# Calculated formation energy, density and minimum direct gap for crystals that contain selenium

Below are calculated formation energy, density and minimum direct gap for 14 crystals that contain selenium. Method: r2SCAN, program: VASP. Mean atomic mass is listed for reference. It follows from the formula.

```
crystal      structure  formation energy (eV/atom)  density (g/cm³)  minimum direct gap (eV)  mean atomic mass (u)
LaCrSe3           R-3c                     -1.4875              6.0                      0.3                 85.56
CdSn5Se6          C2/m                     -0.4411              6.1                      0.3                 98.32
Si2GeSnSe8          P3                     -0.1323              3.3                      0.4                 73.27
ZrHfTiSiSe8        I-4                     -0.9925              6.0                      0.5                 81.45
CdSe         NiAs type                     -0.6130              6.8                      0.5                 95.69
Zn6TeSe3S2        P3m1                     -0.8061              5.0                      0.8                 68.41
CdSe          wurtzite                     -0.7520              5.5                      1.1                 95.69
ZrSnPb2Se6          Cm                     -0.7221              5.4                      1.2                109.82
Zn2TeSe         Pmn2_1                     -0.6783              5.5                      1.4                 84.33
MgCd4Se5         I-4m2                     -0.8945              5.1                      1.4                 86.88
AlCuSe2          I-42d                     -0.7610              4.8                      1.5                 62.12
CsAu3Se2         P-3m1                     -0.5421              7.7                      2.5                146.96
Sr2CaSe3         P-3m1                     -2.3486              4.3                      3.3                 75.37
Mg6WSeO12          R-3                     -2.4810              4.8                      3.7                 30.03
```

The density runs from 3.3 g/cm³ for Si2GeSnSe8 up to 7.7 g/cm³ for CsAu3Se2. On the whole, mean atomic mass goes up with density: where the density is higher, the mean atomic mass tends to be higher too. LaCrSe3 and ZrSnPb2Se6 go against this. LaCrSe3 has the higher density of the two (6.0 g/cm³ against 5.4 g/cm³), yet its mean atomic mass is lower: 85.56 u against 109.82 u. Why is ZrSnPb2Se6 less dense than LaCrSe3 when its atoms are heavier? They take up more room, 33.852 Å³ per atom compared with 23.499 Å³. Since density is the mean atomic mass divided by the volume per atom, that is enough to explain it.